The entries in the table are the surface energy and mean nearest-neighbour distance of 12 films that contain aluminium, computed with PET-OMAD-S in UPET 0.3.1.

```
crystal           crystal structure    film  surface energy (J/m²)  mean nearest-neighbour distance (Å)
Al2Pt(111)             antifluorite   6.8 Å                   1.20                                2.491
AlPt(110)                     P2_13   6.9 Å                   1.84                                2.505
GaAlP2(11-20)                   R3m   5.8 Å                   0.99                                2.332
Al3Ag(010)                     P2/c  11.5 Å                   0.90                                2.733
Al3Ga2Sb5(100)                   C2   9.7 Å                   0.79                                2.677
Al2Ga3SbAs4(010)               Imm2   4.1 Å                   0.55                                2.438
AlCu2Mo(110)                 P4/mmm   5.9 Å                   1.91                                2.495
TiAl2(010)                     Cmmm  12.2 Å                   1.69                                2.705
AlW2(001)                      Fmmm  19.6 Å                   3.90                                2.671
LiAlO2(11-20)                  R-3m  14.0 Å                   2.19                                1.909
Sc2Al2InN5(110)                C2/m   5.9 Å                   2.13                                1.933
NbAlRu2(110)                 P4/mmm   4.4 Å                   2.30                                2.544
```

Of the crystals listed, Al3Ag(010) has the largest mean nearest-neighbour distance, 2.733 Å, and LiAlO2(11-20) the smallest, 1.909 Å. The mean nearest-neighbour distance does not follow the surface energy in any recognisable way here.